### Bulk modulus, shear modulus and mean nearest-neighbour distance of crystals that contain zinc

I calculated the bulk modulus, shear modulus and mean nearest-neighbour distance of 12 crystals that contain zinc with Stillinger-Weber, using LAMMPS 22 Jul 2025, and collected the results in the following table. No calculation was needed for the mean atomic mass, as it was obtained from the formula of each crystal.

| crystal | structure | bulk modulus (GPa) | shear modulus (GPa) | mean atomic mass (u) | mean nearest-neighbour distance (Å) |
|---|---|---|---|---|---|
| Zn2CdHg7Te10 | P1 | 44 | 15.9 | 146.2 | 2.736 |
| Zn2Cd3HgTe6 | P1 | 46 | 19.2 | 119.5 | 2.701 |
| ZnCd2Hg3Te3S3 | Cm | 58 | 22.9 | 114.2 | 2.536 |
| Zn2Cd2Te2SeS | Pm | 61 | 27.9 | 90.2 | 2.541 |
| ZnCd4TeS4 | I-4m2 | 63 | 30.2 | 77.1 | 2.510 |
| ZnCd4HgS6 | Pm | 64 | 34.7 | 75.7 | 2.465 |
| ZnCd3HgS5 | Cm | 65 | 33.3 | 76.3 | 2.457 |
| ZnCd3SeS3 | R3m | 65 | 38.4 | 72.2 | 2.457 |
| Zn3Cd2HgS6 | P1 | 70 | 28.7 | 67.8 | 2.393 |
| Zn5Cd3Se3S5 | Cm | 72 | 34.4 | 66.3 | 2.411 |
| CdZnS2 | P3m1 | 79 | 38.3 | 60.5 | 2.385 |
| Zn6Cd2SeS7 | P3m1 | 82 | 32.9 | 57.5 | 2.368 |

I found that a higher mean atomic mass usually went together with a lower bulk modulus. An exception to this was ZnCd3HgS5: its mean atomic mass (76.3 u) was higher than that of ZnCd4HgS6 (75.7 u), but its bulk modulus (65 GPa) was higher than that of ZnCd4HgS6 (64 GPa). The bulk modulus ranged from 44 GPa for Zn2CdHg7Te10 to 82 GPa for Zn6Cd2SeS7.